# Table of minimum direct gap and ionisation energy for films with (001) faces

For 21 films with (001) faces the minimum direct gap and ionisation energy were computed with LDA, using VASP 6.6.1, and the results are listed below. Before these calculations, the structures had been relaxed with a different method, r2SCAN.

| crystal | crystal structure | film | minimum direct gap (eV) | ionisation energy (eV) |
|---|---|---|---|---|
| SiGe(001) | C2/c | 9.6 Å, H-capped | 0.46 | 4.484 |
| Sc2AlN3(001) | I4/mmm | 6.5 Å | 0.62 | 3.294 |
| Hf2N2O(001) | C2/c | 4.8 Å | 0.83 | 2.934 |
| CuAgCl2(001) | – | 11 Å, Cu at the surface | 0.85 | 5.606 |
| Pb3Se2S(001) | Immm | 12.8 Å | 0.86 | 4.938 |
| RuS2(001) | Pa-3 | 11.2 Å | 0.95 | 5.275 |
| Ge2SnO6(001) | C2/c | 7.9 Å | 1.11 | 7.455 |
| GaAs(001) | Pa-3 | 6.9 Å | 1.43 | 5.453 |
| CsI3(001) | Pnma | 15.1 Å | 1.89 | 6.138 |
| GeO2(001) | P4_12_12 | 9.0 Å | 2.15 | 8.250 |
| Al4GeO8(001) | C2/m | 22.7 Å | 2.16 | 6.883 |
| SrS(001) | rock salt | 9.0 Å | 2.38 | 4.750 |
| CsAgCl2(001) | Cmcm | 11.1 Å | 2.53 | 5.753 |
| TaInO4(001) | P2/c | 10.4 Å | 2.69 | 7.063 |
| LiAgCl2(001) | – | 11 Å, Li at the surface | 3.10 | 5.628 |
| BiPO4(001) | Cmcm | 14.4 Å | 3.76 | 7.490 |
| ThGeO4(001) | I4_1/a | 11.5 Å | 3.77 | 7.059 |
| CsReO4(001) | I4_1/amd | 7.3 Å | 4.29 | 7.578 |
| BaWO4(001) | I4_1/a | 9.4 Å | 4.43 | 7.242 |
| RbCl(001) | rock salt | 6.7 Å | 4.59 | 6.209 |
| CaZnF4(001) | I4_1/a | 11.0 Å | 4.89 | 8.632 |

On the whole, the ionisation energy rises along with the minimum direct gap: where the minimum direct gap is larger, the ionisation energy is usually higher too. The trend does not hold everywhere. LiAgCl2(001) has a larger minimum direct gap than Ge2SnO6(001) (3.10 eV vs. 1.11 eV), and still its ionisation energy (5.628 eV) is lower than that of Ge2SnO6(001) (7.455 eV). RbCl(001) and GeO2(001) are another exception: RbCl(001) has the larger minimum direct gap of the two (4.59 eV against 2.15 eV), yet its ionisation energy is lower, at 6.209 eV compared with 8.250 eV for GeO2(001). The largest minimum direct gap in the table belongs to CaZnF4(001) (4.89 eV), and the smallest to SiGe(001) (0.46 eV).